### Calculated Debye temperature and Young's modulus for crystals of space group Pm

Calculated Debye temperature and Young's modulus for 14 crystals of space group Pm. Method SevenNet-l3i5, program SevenNet 0.13.0.

<table>
<tr><th>crystal</th><th>elastic Debye temperature (K)</th><th>Young's modulus (GPa)</th></tr>
<tr><td>HfSi3Ge2C2</td><td>302.48</td><td>79</td></tr>
<tr><td>Rb2Cd8As5P</td><td>171.97</td><td>35</td></tr>
<tr><td>ZnGa2In2CuO8</td><td>393.48</td><td>121</td></tr>
<tr><td>Co3Ni5Si8</td><td>403.21</td><td>125</td></tr>
<tr><td>ZnAl6SnN8</td><td>704.38</td><td>243</td></tr>
<tr><td>Zr4PdPt3Si4</td><td>323.16</td><td>159</td></tr>
<tr><td>VNi2Pd3SiGe2</td><td>298.33</td><td>111</td></tr>
<tr><td>PdPtSiGe</td><td>222.25</td><td>81</td></tr>
<tr><td>Ni2Cu3AgSn2</td><td>225.31</td><td>69</td></tr>
<tr><td>Mg3CdNi2Te6</td><td>166.52</td><td>32</td></tr>
<tr><td>Zn4TeSeS2</td><td>243.78</td><td>55</td></tr>
<tr><td>HfTiRu2N2</td><td>361.20</td><td>174</td></tr>
<tr><td>Ni6Ru2Si3Ge</td><td>349.85</td><td>129</td></tr>
<tr><td>Ni6Ir2Si7Ge</td><td>358.27</td><td>139</td></tr>
</table>

The highest Debye temperature belongs to ZnAl6SnN8 (704.38 K) and the lowest to Mg3CdNi2Te6 (166.52 K). Crystals with a higher Young's modulus mostly have a higher Debye temperature as well.

Counterexample: Young's modulus of Zr4PdPt3Si4 is higher than that of ZnGa2In2CuO8 (159 GPa, 121 GPa), yet the Debye temperature of Zr4PdPt3Si4 is lower (323.16 K, 393.48 K). Crystals that contain zinc: 3, mean Debye temperature 447.21 K. All others: mean 289.32 K.